Here we look at 12 crystals of space group Pm-3m. For each of them the table gives the Debye temperature, formation energy, elastic constant C11 and elastic constant C44, calculated with PBE in VASP.

```
crystal,elastic Debye temperature (K),formation energy (eV/atom),C11 (GPa),C44 (GPa)
Cu4Br3Cl,162.71,-0.16,61.79,13
La3AlC,276.64,-0.22,105.37,34
Ti3TlN,292.43,-0.76,185.17,48
Sr3SnO,296.09,-1.51,86.03,38
Sc3GaGe,356.04,-0.18,167.09,20
Sc3AlSi,449.12,-0.14,169.78,24
Hf3NbN4,511.49,-1.57,616.58,104
Sc3InC,519.88,-0.70,212.34,80
Sc3AlN,640.49,-1.08,225.98,85
Zr4C3N,713.30,-1.18,482.81,163
CeB6,754.32,-0.52,482.64,72
Sc3GaN4,790.21,-1.38,351.23,155
```

- If we compare the elastic constant C44 with the formation energy, we see a general tendency for a higher elastic constant C44 to come with a lower formation energy.
- An exception is Sc3InC. Its elastic constant C44 (80 GPa) is higher than that of Sr3SnO (38 GPa), while its formation energy (-0.70 eV/atom) is higher than that of Sr3SnO (-1.51 eV/atom).
- Among the crystals in the table, Sc3AlSi has the highest formation energy (-0.14 eV/atom), and Hf3NbN4 has the lowest formation energy (-1.57 eV/atom).